Outward shift of the neighbours and defect formation energy of point defects in crystals that contain silver from calculation

Listed below are 13 point defects in crystals that contain silver, each with its outward shift of the neighbours and defect formation energy as calculated with r2SCAN in the unnamed plane-wave code.

```
crystal      crystal structure                                      defect  mean outward shift of neighbours (Å)  defect formation energy (eV)
CuAgHgSnTe4                I-4                Sn vacancy, cell of 31 atoms                                -0.308                         2.314
Ag2O                 CdI2 type                 O vacancy, cell of 26 atoms                                -0.136                        -0.343
TiZn3AgP4                P-43m          P-on-Ti antisite, cell of 36 atoms                                -0.130                         1.214
Cu3Ag3Sn2                   Pm  Ag vacancy (site 2 of 3), cell of 31 atoms                                -0.073                         0.170
Al2CuAg                   Pmmm                Al vacancy, cell of 31 atoms                                -0.063                         0.094
In2Ag3Au3                 Pmm2  Ag vacancy (site 1 of 3), cell of 31 atoms                                -0.049                         0.373
InAg3               Cu3Au type                Ag vacancy, cell of 31 atoms                                -0.043                         0.537
Ca3Ag3SbAs2              P-62m         Ag-on-Ca antisite, cell of 27 atoms                                -0.039                         3.111
MgAg2GeTe4               I-42m         Ge-on-Mg antisite, cell of 32 atoms                                -0.005                         2.563
AlCu3Ag3Sn                  Pm                Al vacancy, cell of 31 atoms                                 0.015                         1.598
Ag2F                 CdI2 type                Ag vacancy, cell of 26 atoms                                 0.059                        -0.567
AlAgTe2                   R-3m         Ag-on-Al antisite, cell of 52 atoms                                 0.117                         1.034
CsAgF3                  I4/mcm                Ag vacancy, cell of 29 atoms                                 0.276                         2.010
```

Across the table, the defect formation energy is highest for the Ag-on-Ca antisite in Ca3Ag3SbAs2 (3.111 eV) and lowest for the Ag vacancy in Ag2F (-0.567 eV). In this table the outward shift of the neighbours and the defect formation energy show no clear relation.